This table records the ionisation energy and minimum direct gap obtained for 10 films with (100) faces. All values were calculated with LDA in PySCF. Before these calculations, the structures had been relaxed with PBEsol.

| crystal | crystal structure | film | ionisation energy (eV) | minimum direct gap (eV) |
|---|---|---|---|---|
| Si4C(100) | I-4m2 | 3.5 Å | 4.8 | 0.4 |
| PbTe(100) | NiAs type | 8.9 Å | 4.8 | 0.9 |
| Pb2SeS(100) | Pmn2_1 | 8.6 Å | 4.8 | 1.0 |
| GePbSeS(100) | Pmn2_1 | 10.2 Å | 4.8 | 0.7 |
| In4SbPN2(100) | – | 8 Å, Sb at the surface | 5.3 | 1.0 |
| Al2InAs2P(100) | I-4m2 | 4.1 Å | 5.4 | 1.6 |
| In2SeS(100) | Pmn2_1 | 8.1 Å | 5.6 | 1.1 |
| Al5As4P(100) | Imm2 | 8.0 Å | 5.7 | 1.2 |
| Al2InAsP2(100) | Imm2 | 8.0 Å | 5.7 | 1.5 |
| CdHgS2(100) | Pmn2_1 | 4.2 Å | 6.0 | 1.9 |

A higher ionisation energy generally went together with a larger minimum direct gap. Against this tendency, the minimum direct gap of Al5As4P(100) (1.2 eV) was smaller than that of Al2InAs2P(100) (1.6 eV), even though its ionisation energy was higher (5.7 eV against 5.4 eV). The mean ionisation energy was 4.8 eV for the 3 crystals that contain lead, and 5.5 eV for the rest.